Young's modulus, Poisson's ratio and elastic constant C11 of crystals that contain scandium from calculation

This table gives the Young's modulus, Poisson's ratio and elastic constant C11 of 18 crystals that contain scandium. Every value was computed with PBE using the unnamed code.

| crystal | Young's modulus (GPa) | Poisson's ratio | C11 (GPa) |
|---|---|---|---|
| ScN (rock salt) | 369.57 | 0.1901 | 385.17 |
| Sc3AlN4 (R-3m) | 353.57 | 0.2164 | 417.56 |
| Sc3AlGaN5 (R3m) | 301.89 | 0.2577 | 414.12 |
| Sc3GaN4 (R-3m) | 286.16 | 0.2610 | 395.09 |
| YSc3GaN5 (R3m) | 258.07 | 0.2700 | 353.48 |
| LuSc2AlO6 (R3) | 211.78 | 0.3004 | 312.95 |
| ScGaO3 (R32) | 203.96 | 0.3154 | 315.53 |
| ScAlIn2O6 (R3) | 191.36 | 0.3124 | 299.15 |
| Y2ScAlO6 (R3) | 185.27 | 0.3050 | 289.79 |
| ScAlIn2O6 (P-6m2) | 180.94 | 0.3166 | 255.72 |
| ScGa2N3 (P6_3mc) | 179.22 | 0.3065 | 267.29 |
| Sc2AlBiO6 (R3) | 169.54 | 0.3207 | 274.86 |
| ScAlIn2N4 (P-42m) | 153.49 | 0.3193 | 195.43 |
| LaScAlBiO6 (R3) | 125.57 | 0.3519 | 238.23 |
| Sc4S3O3 (R32) | 123.69 | 0.3203 | 182.65 |
| Y2ScAlN4 (P-42m) | 103.31 | 0.3680 | 171.69 |
| ScAl (CsCl type) | 102.41 | 0.2752 | 90.70 |
| NaSc2HgTe4 (P4/mmm) | 56.49 | 0.3087 | 101.49 |

Crystals with a higher Young's modulus mostly have a lower Poisson's ratio, though there are exceptions. ScAlIn2O6 (P-6m2) and ScAl run against this tendency: ScAlIn2O6 (P-6m2) has the higher Young's modulus of the two (180.94 GPa against 102.41 GPa), yet its Poisson's ratio is higher (0.3166 against 0.2752). The comparison of Sc2AlBiO6 with NaSc2HgTe4 runs against the tendency too: Young's modulus is 169.54 GPa for Sc2AlBiO6 and 56.49 GPa for NaSc2HgTe4, so Sc2AlBiO6 has the higher Young's modulus, but Poisson's ratio is 0.3207 for Sc2AlBiO6 and 0.3087 for NaSc2HgTe4, which makes it higher for Sc2AlBiO6. The 8 crystals that contain oxygen have a mean Poisson's ratio of 0.3178, the others one of 0.2773. For Y2ScAlN4 and ScAl, the Young's modulus hardly differs (103.31 GPa against 102.41 GPa), while the Poisson's ratio does (0.3680 against 0.2752).